# Computed values of formation energy and mean nearest-neighbour distance for crystals of four elements

The following table gives calculated values for the formation energy and mean nearest-neighbour distance of 10 crystals of four elements. All values come from rev-vdW-DF2 calculations performed in VASP.

```
crystal              formation energy (eV/atom)  mean nearest-neighbour distance (Å)
ScGeBi3S7 (P3m1)                          -0.76                                 2.69
HfMoTe2Se2 (P-6m2)                        -0.71                                 2.71
NbSn4Se2S8 (P3m1)                         -0.57                                 2.59
GaInGe2S5 (P3m1)                          -0.50                                 2.57
Ge4Sn4Se7S (P1)                           -0.37                                 2.62
Mo2Sn2Se7S (P3m1)                         -0.31                                 2.62
GaGe2SbSe5 (P3m1)                         -0.30                                 2.74
GeSnSb8Se14 (P2/m)                        -0.29                                 2.84
Ga2GeBi2Te7 (P-3m1)                       -0.16                                 2.95
Si4Ge3PbC2 (R3m)                           0.33                                 2.17
```

At the upper end of the range of formation energies stands Si4Ge3PbC2 with 0.33 eV/atom, and at the lower end ScGeBi3S7 with -0.76 eV/atom. Within this set, the mean nearest-neighbour distance does not follow the formation energy in any recognizable way. For the 5 crystals that contain sulfur, the formation energy averages -0.50 eV/atom. The other crystals have a mean value of -0.23 eV/atom.